**Point defects in crystals that contain molybdenum: change in volume per atom and distance to the site's neighbours**

The table below gives the change in volume per atom and distance to the site's neighbours of 6 point defects in crystals that contain molybdenum, calculated with EAM in LAMMPS 22 Jul 2025.

| crystal | crystal structure | defect | change in volume (%) | mean distance to neighbours (Å) |
|---|---|---|---|---|
| PtMo3 | Pm-3n | 25% Au | 0.8 | 2.83 |
| TaMo | CsCl type | Zr-doped, cell of 32 atoms | 0.6 | 2.83 |
| TiMo2 | Fmmm | 12.5% Zr | 0.7 | 2.82 |
| Ti2Mo5 | Fmmm | 20% Ta | 2.0 | 2.80 |
| Mo | bcc | 12.5% Ta | 1.4 | 2.74 |
| WMo3 | Cmmm | 3.7% Ta | 0.3 | 2.74 |

For this set of crystals, change in volume per atom and distance to the site's neighbours appear to be unrelated.